**How iridium-doped crystals that contain oxygen differ in gap between filled and empty levels, change in volume per atom, maximum atomic spin moment and substitution energy**

For 6 iridium-doped crystals that contain oxygen, the gap between filled and empty levels, change in volume per atom, maximum atomic spin moment and substitution energy shown below come from calculations with PBEsol, run in the unnamed code.

```json
[
  {"crystal": "SiO2", "crystal structure": "P3_221", "defect": "Ir-doped, cell of 27 atoms", "gap between filled and empty levels (eV)": 0.48, "change in volume (%)": 3.4, "max. spin moment of an atom (μB)": 0.43, "substitution energy (eV)": 9.98},
  {"crystal": "SrTiO3", "crystal structure": "cubic perovskite", "defect": "Ir-doped, cell of 40 atoms", "gap between filled and empty levels (eV)": 0.00, "change in volume (%)": 0.2, "max. spin moment of an atom (μB)": 0.48, "substitution energy (eV)": 7.64},
  {"crystal": "LiNbO3", "crystal structure": "R3c", "defect": "Ir-doped, cell of 40 atoms", "gap between filled and empty levels (eV)": 0.00, "change in volume (%)": -1.0, "max. spin moment of an atom (μB)": 0.87, "substitution energy (eV)": 7.90},
  {"crystal": "TaInO4", "crystal structure": "P2/c", "defect": "Ir-doped, cell of 24 atoms", "gap between filled and empty levels (eV)": 0.00, "change in volume (%)": -0.5, "max. spin moment of an atom (μB)": 0.85, "substitution energy (eV)": 8.63},
  {"crystal": "LiLa2FeO6", "crystal structure": "R-3", "defect": "Ir-doped, cell of 40 atoms", "gap between filled and empty levels (eV)": 0.00, "change in volume (%)": 2.0, "max. spin moment of an atom (μB)": 2.13, "substitution energy (eV)": 1.96},
  {"crystal": "PbTiO3", "crystal structure": "P4mm", "defect": "Ir-doped, cell of 40 atoms", "gap between filled and empty levels (eV)": 0.00, "change in volume (%)": 1.2, "max. spin moment of an atom (μB)": 0.52, "substitution energy (eV)": 3.82}
]
```

Looking at maximum atomic spin moment alone, Ir-doped LiLa2FeO6 leads with 2.13 μB, and Ir-doped SiO2 trails with 0.43 μB. As a rule, the maximum atomic spin moment falls as the gap between filled and empty levels rises in this table.

Energies of the defects, all neutral, are given for atoms exchanged with the pure elements.